## Table of gap between filled and empty levels and defect formation energy for point defects in crystals that contain oxygen

Each row gives the calculated gap between filled and empty levels and defect formation energy for one of 17 point defects in crystals that contain oxygen. The calculations used PBEsol, run in Quantum ESPRESSO.

\begin{tabular}{lrrrr}
\hline
crystal & crystal structure & defect & gap between filled and empty levels (eV) & defect formation energy (eV) \\
\hline
HfTiO4 & P2\_1 & Hf vacancy, cell of 23 atoms & 0.000 & 16.51 \\
Y2O3 & Ia-3 & Y vacancy (site 1 of 2), cell of 39 atoms & 0.000 & 14.23 \\
LiTa2AgO6 & R3 & Ta vacancy (site 1 of 2), cell of 39 atoms & 0.000 & 12.91 \\
Al2SiO5 & P-1 & O vacancy (site 9 of 10), cell of 31 atoms & 4.055 & 6.17 \\
ZrO2 & Pca2\_1 & Zr vacancy, cell of 23 atoms & 0.000 & 5.66 \\
Mg3ZnO4 & Pmmm & O vacancy (site 2 of 3), cell of 31 atoms & 2.596 & 5.53 \\
GaInO3 & R32 & O vacancy (next to 2 Ga and 2 In), cell of 39 atoms & 1.414 & 3.42 \\
FeSbO3 & R3c & Sb vacancy, cell of 29 atoms & 0.000 & 2.81 \\
LaScO3 & Pnma & La-on-Sc antisite, cell of 40 atoms & 3.781 & 2.51 \\
HfO2 & P4\_2/nmc & Li interstitial, cell of 25 atoms & 0.000 & 2.34 \\
BeO & wurtzite & O vacancy, cell of 35 atoms & 4.654 & 1.85 \\
LiCoO2 & R-3m & H interstitial, cell of 29 atoms & 0.000 & 1.51 \\
Y2TaNbO8 & C2 & H interstitial, cell of 25 atoms & 0.144 & 1.51 \\
ScGaO3 & P6\_3/mmc & H interstitial, cell of 31 atoms & 0.000 & 1.03 \\
PbTiO3 & P4mm & Li interstitial, cell of 31 atoms & 0.000 & -0.07 \\
K2TaNbO6 & P4/mmm & Li interstitial, cell of 31 atoms & 0.000 & -0.50 \\
Ag2O & Pn-3m & Li interstitial, cell of 25 atoms & 0.000 & -1.37 \\
\hline
\end{tabular}

At the two ends of the range in defect formation energy stand the Hf vacancy in HfTiO4, with 16.51 eV, and the Li interstitial in Ag2O, with -1.37 eV. The data give no clear trend of gap between filled and empty levels with defect formation energy.

The defects are neutral. Their energies refer to atoms exchanged with the pure elements.